Summary of volume per atom and density of states near the Fermi level for crystals that contain carbon

Listed are 10 crystals that contain carbon with their volume per atom and density of states near the Fermi level, as calculated by PBEsol in VASP.

```
crystal   structure  volume per atom (Å³)  DOS within 0.2 eV of the Fermi level (states/eV per atom)
Zr4CN3        Pm-3m                 12.03                                                      0.290
Ti2TaC2N       I4mm                 10.13                                                      0.341
YNiBC        P4/nmm                 11.77                                                      0.194
TaVCN           R3m                  9.83                                                      0.420
Na6SeC        P-6m2                 22.45                                                      0.221
Si9C            R3m                 18.09                                                      0.071
WMoC2      P6_3/mmc                 10.30                                                      0.282
Si5SnC4         R3m                 13.84                                                      0.226
TiCr2WC2       P4mm                 10.65                                                      0.603
VGaC2          P3m1                 11.92                                                      0.281
```

Of the crystals listed, TiCr2WC2 has the highest density of states near the Fermi level, at 0.603 states/eV per atom, and Si9C the lowest, at 0.071 states/eV per atom. The density of states near the Fermi level and the volume per atom tend to move in opposite directions, a higher density of states near the Fermi level usually being accompanied by a smaller volume per atom. An exception is seen for Zr4CN3 and YNiBC: Zr4CN3 has the higher density of states near the Fermi level of the two (0.290 states/eV per atom against 0.194 states/eV per atom), yet its volume per atom is larger (12.03 Å³ against 11.77 Å³). Whether each of these crystals can actually be made is not established by such calculations, and some exist only on paper.